This table records the calculated energy above the bulk and density of states near the Fermi level for 9 single layers that contain selenium. All calculations were done with PBE+D3(BJ) in VASP.

```
crystal     energy above the bulk (J/m²)  DOS within 0.2 eV of the Fermi level (states/eV per atom)
Ta2PdSe2S4                           0.5                                                        0.2
TaSn2SeS5                            0.3                                                        0.2
TaFeSe4                              0.5                                                        0.3
Zr3TaSe8                             0.5                                                        0.3
Mo4Te6SeS                            0.6                                                        0.3
Nb4FeSe8                             0.6                                                        0.4
VMo2Se2S4                            0.6                                                        0.5
Ta2Nb2Se7S                           0.6                                                        0.6
TaTeSe                               0.6                                                        1.0
```

Crystals with a higher energy above the bulk mostly had a higher density of states near the Fermi level as well.